The table summarizes PBEsol results from Quantum ESPRESSO for the minimum direct gaps of 14 crystals that contain selenium. The mean atomic mass is not a calculated result but follows directly from the chemical formula.

```json
[
  {"crystal": "Zn2Cd3Se5", "structure": "R3m", "minimum direct gap (eV)": 0.53, "mean atomic mass (u)": 86.3},
  {"crystal": "GePb4TeSe4", "structure": "R3m", "minimum direct gap (eV)": 0.24, "mean atomic mass (u)": 134.5},
  {"crystal": "BaMgTeSe", "structure": "R3m", "minimum direct gap (eV)": 1.74, "mean atomic mass (u)": 92.1},
  {"crystal": "ZrHfSe4", "structure": "Pc", "minimum direct gap (eV)": 0.70, "mean atomic mass (u)": 97.6},
  {"crystal": "BaTiSe3", "structure": "P3m1", "minimum direct gap (eV)": 0.62, "mean atomic mass (u)": 84.4},
  {"crystal": "PbSe", "structure": "rock salt", "minimum direct gap (eV)": 0.17, "mean atomic mass (u)": 143.1},
  {"crystal": "Sn2Pb3Te4Se", "structure": "R3m", "minimum direct gap (eV)": 0.19, "mean atomic mass (u)": 144.8},
  {"crystal": "Mg4Te3Se", "structure": "R3m", "minimum direct gap (eV)": 1.88, "mean atomic mass (u)": 69.9},
  {"crystal": "AlInAg2Se4", "structure": "I-4", "minimum direct gap (eV)": 0.43, "mean atomic mass (u)": 84.2},
  {"crystal": "Al4TeSeS2", "structure": "Pm", "minimum direct gap (eV)": 1.59, "mean atomic mass (u)": 47.3},
  {"crystal": "Mg2BeCd4Se7", "structure": "R3m", "minimum direct gap (eV)": 0.94, "mean atomic mass (u)": 75.7},
  {"crystal": "YAlSe3", "structure": "R32", "minimum direct gap (eV)": 1.15, "mean atomic mass (u)": 70.6},
  {"crystal": "Mg4Ta2Se9", "structure": "P-3c1", "minimum direct gap (eV)": 0.45, "mean atomic mass (u)": 78.0},
  {"crystal": "K3BaSe2Cl", "structure": "P4/mmm", "minimum direct gap (eV)": 1.05, "mean atomic mass (u)": 64.0}
]
```

In this set the mean atomic mass and the minimum direct gap pull in opposite directions: where the mean atomic mass is higher, the minimum direct gap is mostly smaller. BaMgTeSe does not fit this tendency: its mean atomic mass is higher than that of Mg2BeCd4Se7 (92.1 u against 75.7 u), yet its minimum direct gap is larger (1.74 eV against 0.94 eV). The largest minimum direct gap in the table belongs to Mg4Te3Se (1.88 eV), and the smallest to PbSe (0.17 eV).